For 18 crystals of space group I-4, the table gives the band gap and formation energy. These values come from calculations with r2SCAN, carried out in VASP 6.6.1. The column for mean atomic mass is determined by the formula alone, not by the calculations. Calculations of this kind do not show whether all of these crystals can be made, and some of them exist only on paper.

| crystal | band gap (eV) | mean atomic mass (u) | formation energy (eV/atom) |
|---|---|---|---|
| ZnCdSi2Bi4 | 0.0 | 134 | 0.2064 |
| Si9Ge | 0.8 | 33 | 0.0028 |
| CoAg2SiTe4 | 0.4 | 102 | -0.1067 |
| CuAgHgSnTe4 | 0.0 | 125 | -0.1905 |
| GeSnS4 | 2.6 | 53 | -0.4223 |
| Cd4HgTe5 | 0.8 | 129 | -0.4880 |
| AlGaCdTe4 | 1.9 | 103 | -0.5245 |
| ZnCuAgSiS4 | 1.6 | 49 | -0.6233 |
| In2CdSe4 | 1.4 | 94 | -0.7332 |
| AgPbBO4 | 0.0 | 56 | -1.2930 |
| GeCO4 | 5.3 | 25 | -1.4040 |
| LaTiSnO6 | 0.0 | 45 | -2.6207 |
| BaCaWPbO6 | 3.1 | 66 | -2.6374 |
| Ti2SiGeO8 | 3.0 | 27 | -2.7675 |
| Sc2CdO4 | 3.3 | 38 | -2.8224 |
| TiSiO4 | 4.6 | 23 | -3.1251 |
| BaZrHfSnO6 | 3.1 | 62 | -3.1595 |
| LaScNb2O8 | 3.9 | 41 | -3.3837 |

There is an inverse tendency here: a larger band gap usually comes with a lower formation energy. One exception is GeSnS4 compared with LaTiSnO6. Although the band gap of GeSnS4 is larger, at 2.6 eV against 0.0 eV, its formation energy of -0.4223 eV/atom is higher than the -2.6207 eV/atom of LaTiSnO6. A second exception concerns GeCO4 and BaZrHfSnO6. GeCO4 has the larger band gap, 5.3 eV against 3.1 eV, yet its formation energy is higher than that of BaZrHfSnO6, -1.4040 eV/atom against -3.1595 eV/atom.